# Calculated density and volume per atom of crystals of space group P4/mbm that contain phosphorus

For 7 crystals of space group P4/mbm that contain phosphorus I have computed the density and volume per atom with PBE, using VASP 6.6.1. The results are collected in the table below. Unlike the other columns, the mean atomic mass requires no calculation of the kind described here, since it is fixed by the formula. As is typical of PBE, the calculated volumes are usually a little too large, and the densities correspondingly a little too low.

| crystal | density (g/cm³) | volume per atom (Å³) | mean atomic mass (u) |
|---|---|---|---|
| LiP2 | 2.2 | 17.20 | 22.96 |
| Ca2P3 | 2.6 | 21.91 | 34.62 |
| B3P2 | 2.7 | 11.44 | 18.88 |
| P | 3.3 | 15.77 | 30.97 |
| GaP2 | 3.9 | 18.54 | 43.89 |
| BiP2 | 5.9 | 25.59 | 90.31 |
| Zr3P2 | 6.2 | 17.93 | 67.12 |

On the whole, crystals with a larger volume per atom also have a higher mean atomic mass, although the rule is not without exceptions. A counterexample: Ca2P3 (volume per atom 21.91 Å³, mean atomic mass 34.62 u) and Zr3P2 (volume per atom 17.93 Å³, mean atomic mass 67.12 u). The volume per atom of Ca2P3 is larger, yet its mean atomic mass is lower.